Calculated density of states near the Fermi level and maximum atomic spin moment of point defects in crystals that contain cobalt

We start from a table of 6 point defects in crystals that contain cobalt. For each one it gives the density of states near the Fermi level and maximum atomic spin moment, as calculated with HSEsol in the unnamed code. The structures were not relaxed with the same method: that step was done earlier with r2SCAN.

| crystal | crystal structure | defect | DOS within 0.4 eV of the Fermi level (states/eV per atom) | max. spin moment of an atom (μB) |
|---|---|---|---|---|
| TaAlCo2 | Heusler | far pair of Ir dopants, cell of 32 atoms | 0.1 | 1.484 |
| In2CoAu2 | P3m1 | Cu-doped, cell of 30 atoms | 0.2 | 2.030 |
| MnCo2Si | Heusler | Sb-doped, cell of 32 atoms | 0.2 | 3.528 |
| Al6Co3NiRu2 | Pmmm | Ga-doped, cell of 24 atoms | 0.3 | 1.223 |
| Co | fcc | Sb-doped, cell of 27 atoms | 0.4 | 2.009 |
| AlFeCo2 | Heusler | Ga-doped, cell of 32 atoms | 0.4 | 3.163 |

In this table, the density of states near the Fermi level and the maximum atomic spin moment show no clear relation. Looking down the maximum atomic spin moment column, the largest value belongs to Sb-doped MnCo2Si (3.528 μB) and the smallest to Ga-doped Al6Co3NiRu2 (1.223 μB).